# Point defects in crystals that contain antimony and their maximum gap near the Fermi level and maximum shift of a host atom

We use VASP 6.6.1 with PBE to calculate the maximum gap near the Fermi level and maximum shift of a host atom of 10 point defects in crystals that contain antimony. The table shows the results.

```
crystal      crystal structure                                                             defect  max. gap near the Fermi level (eV)  max. shift of a host atom (Å)
PbSb2O6                  P-31m                                  Pb interstitial, cell of 28 atoms                               1.226                           1.88
NbSbO5                      Cc                                       Nb vacancy, cell of 27 atoms                               1.294                           0.68
Sb2Te2Se                    Pm                         Te vacancy (site 1 of 4), cell of 29 atoms                               0.280                           0.54
BiSb3Te3S3                   –  Sb-on-S antisite (next to 2 Bi and 1 Sb), sheet, cell of 20 atoms                               0.715                           0.44
Al3SbAs2                  Imm2                                Al-on-Sb antisite, cell of 30 atoms                               0.202                           0.39
Sb2As2Te5Se                 Cm                        As vacancy (next to 6 Te), cell of 29 atoms                               0.301                           0.38
Li2NbSbO6                   R3                                Li-on-Nb antisite, cell of 40 atoms                               2.233                           0.36
Sb2TeSe2                     –                 Sb vacancy (next to 6 Se), sheet, cell of 34 atoms                               0.958                           0.15
AlSb               zinc blende                                Al-on-Sb antisite, cell of 32 atoms                               0.921                           0.10
BiSbTe2Se                    –                         Te-on-Se antisite, sheet, cell of 35 atoms                               0.720                           0.10
```

For this set of crystals, knowing the maximum shift of a host atom tells us little about the maximum gap near the Fermi level.